Below are 6 point defects in crystals that contain oxygen. For each one the table gives the distance to the site's neighbours, change in volume per atom and gap between filled and empty levels, as calculated with CAM-B3LYP in the unnamed plane-wave code.

| crystal | crystal structure | defect | mean distance to neighbours (Å) | change in volume (%) | gap between filled and empty levels (eV) |
|---|---|---|---|---|---|
| HfO2 | P4_2/nmc | 25% W | 2.023 | -2.7 | 6.1 |
| Ta2O5 | Cmmm | Cr-doped, cell of 28 atoms | 1.874 | -1.5 | 5.7 |
| Nb2O5 | C2/c | Au-doped, cell of 42 atoms | 1.974 | -0.9 | 6.0 |
| GeO2 | P4_12_12 | Cu-doped, cell of 24 atoms | 1.794 | -0.7 | 5.4 |
| Bi2SeO2 | I4/mmm | 10% In | 2.305 | -0.5 | 3.9 |
| KNbO3 | P4mm | Se-doped, cell of 40 atoms | 2.423 | 6.9 | 4.5 |

Of all entries, Se-doped KNbO3 has the largest change in volume per atom at 6.9 %, and HfO2 with 25% W has the smallest change in volume per atom at -2.7 %. Crystals with a larger gap between filled and empty levels tend to have a smaller change in volume per atom, though there are exceptions. Exceptions exist. For Au-doped Nb2O5, the gap between filled and empty levels is 6.0 eV and the change in volume per atom -0.9 %, for Cr-doped Ta2O5 they are 5.7 eV and -1.5 %, so the gap between filled and empty levels of Au-doped Nb2O5 is larger while its change in volume per atom is larger.